## Computed formation energy and maximum zone-centre phonon frequency without LO shift of crystals that contain iridium

The table lists the formation energy and maximum zone-centre phonon frequency without LO shift of 11 crystals that contain iridium, all calculated with SevenNet-0 in SevenNet 0.13.0.

```json
[
  {"crystal": "CaMnIrP2", "structure": "I-4m2", "formation energy (eV/atom)": -0.84, "max. phonon at Γ, no LO shift (cm⁻¹)": 379.2},
  {"crystal": "Al5Ni3CuIr", "structure": "P4mm", "formation energy (eV/atom)": -0.65, "max. phonon at Γ, no LO shift (cm⁻¹)": 345.2},
  {"crystal": "Al4NiIr2Ru", "structure": "Cmmm", "formation energy (eV/atom)": -0.86, "max. phonon at Γ, no LO shift (cm⁻¹)": 387.9},
  {"crystal": "TiCu2Ir", "structure": "F-43m", "formation energy (eV/atom)": -0.35, "max. phonon at Γ, no LO shift (cm⁻¹)": 184.3},
  {"crystal": "Fe2Ni5Ir", "structure": "I4/mmm", "formation energy (eV/atom)": -0.01, "max. phonon at Γ, no LO shift (cm⁻¹)": 265.1},
  {"crystal": "Pt3IrSi3Ge", "structure": "Pm", "formation energy (eV/atom)": -0.64, "max. phonon at Γ, no LO shift (cm⁻¹)": 331.1},
  {"crystal": "TiIr3O8", "structure": "P2/m", "formation energy (eV/atom)": -1.33, "max. phonon at Γ, no LO shift (cm⁻¹)": 707.3},
  {"crystal": "Ir2SiGe", "structure": "Heusler", "formation energy (eV/atom)": -0.19, "max. phonon at Γ, no LO shift (cm⁻¹)": 124.3},
  {"crystal": "CoPtIr2Si4", "structure": "Pm", "formation energy (eV/atom)": -0.69, "max. phonon at Γ, no LO shift (cm⁻¹)": 387.7},
  {"crystal": "Cu5Ir", "structure": "C2/m", "formation energy (eV/atom)": 0.06, "max. phonon at Γ, no LO shift (cm⁻¹)": 246.6},
  {"crystal": "NiPt2IrSi4", "structure": "Pm", "formation energy (eV/atom)": -0.66, "max. phonon at Γ, no LO shift (cm⁻¹)": 341.7}
]
```

The maximum zone-centre phonon frequency without LO shift ranges from 124.3 cm⁻¹ for Ir2SiGe to 707.3 cm⁻¹ for TiIr3O8. On the whole, the maximum zone-centre phonon frequency without LO shift is lower where the formation energy is higher. A departure from this is found for Fe2Ni5Ir and TiCu2Ir. Although the formation energy of Fe2Ni5Ir is higher (-0.01 eV/atom versus -0.35 eV/atom), its maximum zone-centre phonon frequency without LO shift is higher (265.1 cm⁻¹ versus 184.3 cm⁻¹). Another exception is found for Cu5Ir and Ir2SiGe. The formation energy of Cu5Ir (0.06 eV/atom) is higher than that of Ir2SiGe (-0.19 eV/atom), whereas the maximum zone-centre phonon frequency without LO shift of Cu5Ir, at 246.6 cm⁻¹, is higher than the 124.3 cm⁻¹ obtained for Ir2SiGe.